The following data cover 9 single layers. For each crystal they give the maximum atomic spin moment and electron affinity, calculated with r2SCAN in GPAW. The crystal structures were relaxed beforehand with PBEsol.

```json
[
  {"crystal": "Cr3CoS4Br4", "max. spin moment of an atom (μB)": 2.77, "electron affinity (eV)": 6.1},
  {"crystal": "VCrCl6", "max. spin moment of an atom (μB)": 2.77, "electron affinity (eV)": 5.8},
  {"crystal": "VCrI6", "max. spin moment of an atom (μB)": 2.91, "electron affinity (eV)": 5.4},
  {"crystal": "CrCl3", "max. spin moment of an atom (μB)": 2.76, "electron affinity (eV)": 4.6},
  {"crystal": "CrBr2Cl", "max. spin moment of an atom (μB)": 2.80, "electron affinity (eV)": 4.6},
  {"crystal": "CrBr3", "max. spin moment of an atom (μB)": 2.82, "electron affinity (eV)": 4.6},
  {"crystal": "CrGeTe3", "max. spin moment of an atom (μB)": 2.97, "electron affinity (eV)": 4.5},
  {"crystal": "MnI2", "max. spin moment of an atom (μB)": 4.36, "electron affinity (eV)": 3.8},
  {"crystal": "MnCdCl4", "max. spin moment of an atom (μB)": 4.42, "electron affinity (eV)": 3.7}
]
```

In most cases, a larger maximum atomic spin moment goes with a smaller electron affinity. VCrI6 runs against this tendency when compared with CrCl3. Its maximum atomic spin moment is larger, with 2.91 μB as opposed to 2.76 μB. Its electron affinity, however, is larger, with 5.4 eV as opposed to 4.6 eV.